I run PBEsol calculations in VASP 6.6.1 for 11 crystals of three elements, and the table shows the resulting formation energy and density.

```
crystal            formation energy (eV/atom)  density (g/cm³)
Co5CuSe8 (F-43m)                       -0.351              7.1
In4NiCu (P4/mmm)                       -0.099              8.2
TaFeO4 (P2_1/c)                        -2.157              7.5
Co3PtSi8 (C2/m)                        -0.572              6.2
TiNbO4 (Imm2)                          -2.806              3.2
AgSiF6 (P-1)                           -2.352              4.2
Si4Ge3C (Pm)                            0.288              3.9
CrMo2N3 (P-3m1)                        -0.643              8.6
Hf5InN6 (C2/m)                         -1.517             13.1
Ta2Te2O9 (Fdd2)                        -2.010              7.0
LaCo2As2 (I4/mmm)                      -0.805              8.1
```

In this table, the formation energy does not follow the density in any clear way. Hf5InN6 has the highest density in the table, 13.1 g/cm³, and TiNbO4 the lowest, 3.2 g/cm³. The density hardly separates Co5CuSe8 (7.1 g/cm³) from Ta2Te2O9 (7.0 g/cm³), while the formation energy does: -0.351 eV/atom for Co5CuSe8, -2.010 eV/atom for Ta2Te2O9. Of the crystals in the table, 3 contain silicon. Their mean density is 4.8 g/cm³, against 7.8 g/cm³ for the others.